**Computed static permittivity, refractive index and volume per atom of crystals that contain aluminium**

We calculated the static permittivity, refractive index and volume per atom of 10 crystals that contain aluminium with r2SCAN+D3(BJ) in the unnamed code. The table gives the values.

\begin{tabular}{lrrrr}
\hline
crystal & structure & static relative permittivity & long-wavelength refractive index & volume per atom (Å³) \\
\hline
CaMgAlAgS4 & I-4 & 7 & 2.10 & 23.398 \\
Mg2AlAgS4 & I-42m & 7 & 2.11 & 21.618 \\
GaAlN2 & P3m1 & 9 & 2.18 & 10.798 \\
ScAlGa4N6 & Cm & 10 & 2.32 & 11.581 \\
AlGaAg2O4 & R-3m & 10 & 2.33 & 11.356 \\
AlBiO3 & R3c & 51 & 2.34 & 10.970 \\
InAlN2 & P-4m2 & 10 & 2.37 & 12.668 \\
Zn2AlAgSe2S2 & Fmm2 & 9 & 2.42 & 21.604 \\
ScAlCuAgS4 & I-4 & 9 & 2.53 & 20.606 \\
Al4GaP5 & R3m & 10 & 2.77 & 20.243 \\
\hline
\end{tabular}

CaMgAlAgS4 gave the largest volume per atom of all the crystals listed (23.398 Å³), and GaAlN2 gave the smallest volume per atom (10.798 Å³). A larger volume per atom tended to go with a lower static permittivity in this set. Comparing InAlN2 with GaAlN2 went against the tendency: the volume per atom of InAlN2 was larger (12.668 Å³ against 10.798 Å³), yet its static permittivity was higher (10 against 9). With a volume per atom of 10.798 Å³ for GaAlN2 and 10.970 Å³ for AlBiO3, the two crystals were close in volume per atom, yet their static permittivity came out clearly apart, at 9 and 51.